Calculations with PET-OMat-S in UPET 0.3.1 provide the elastic constant C44, elastic constant C12, transverse speed of sound and maximum zone-centre phonon frequency without LO shift of the 14 crystals of space group P3m1 compiled below.

| crystal | C44 (GPa) | C12 (GPa) | transverse speed of sound (km/s) | max. phonon at Γ, no LO shift (cm⁻¹) |
|---|---|---|---|---|
| W3MoN4 | 52.67 | 231.11 | 2.5 | 709.41 |
| HfTa3Al2C2 | 123.78 | 94.87 | 3.1 | 653.77 |
| Mg2Cu4Te3S3 | 7.94 | 49.54 | 1.5 | 363.44 |
| AlCuPt2 | 38.97 | 135.01 | 2.0 | 361.22 |
| AlCoNi | 71.10 | 108.44 | 3.2 | 349.25 |
| Al4Ir2Ru2Mo | 27.73 | 147.10 | 1.8 | 333.04 |
| Zn4TeSe2S | 20.91 | 38.97 | 2.3 | 295.09 |
| Cd2PCl | 5.61 | 36.19 | 1.6 | 290.94 |
| Fe2Co7Pd | 38.09 | 140.31 | 2.4 | 274.66 |
| MgZn5Te3Se3 | 16.04 | 34.81 | 2.0 | 270.10 |
| MgHgSe2 | 13.41 | 36.94 | 1.6 | 256.79 |
| MgCdTe2 | 10.89 | 28.95 | 1.7 | 236.98 |
| AgRhIr2 | 53.64 | 148.50 | 2.3 | 206.60 |
| ZnCdHgSe3 | 16.00 | 32.09 | 1.7 | 202.79 |

With 123.78 GPa, HfTa3Al2C2 shows the highest elastic constant C44 of the crystals listed, whereas Cd2PCl shows the lowest elastic constant C44, 5.61 GPa. For the majority of entries, a higher transverse speed of sound is accompanied by a higher elastic constant C44. Zn4TeSe2S and AlCuPt2 run counter to this trend. The transverse speed of sound is 2.3 km/s for Zn4TeSe2S and 2.0 km/s for AlCuPt2, whereas the elastic constant C44 is 20.91 GPa and 38.97 GPa, so that the elastic constant C44 of Zn4TeSe2S is lower despite its higher transverse speed of sound. For the 4 crystals that contain aluminium, the elastic constant C44 averages 65.39 GPa. The other crystals average 23.52 GPa.

These calculations do not settle whether all the crystals considered can be made, and several exist only on paper.